# Crystals of space group P4/mmm that contain silver: elastic constant C44, elastic constant C33, shear modulus and elastic constant C12

Below are elastic constant C44, elastic constant C33, shear modulus and elastic constant C12 of 8 crystals of space group P4/mmm that contain silver, all computed with PBEsol in the unnamed code.

```
crystal   C44 (GPa)  C33 (GPa)  shear modulus (GPa)  C12 (GPa)
AgRu3           137     320.77                116.2      127.6
AlCo2Ag         121     199.85                 68.0      139.6
Co2AgMo         102     298.02                 80.9      167.1
Al5AgWMo         96     287.82                 94.8      151.5
VAg3             65     174.03                 42.3      118.2
Ag2PtIr          57     229.58                 50.1      146.1
SrAl2Ag          47     108.25                 27.7       41.9
SrCd2Ag          30      72.34                 19.9       40.2
```

Shear modulus ranges from 19.9 GPa for SrCd2Ag to 116.2 GPa for AgRu3. By and large, the crystals with the higher shear modulus are also those with the higher elastic constant C33. Compare AlCo2Ag with Ag2PtIr. With 68.0 GPa, AlCo2Ag has the higher shear modulus (against 50.1 GPa), yet its elastic constant C33 of 199.85 GPa is lower than the 229.58 GPa of Ag2PtIr.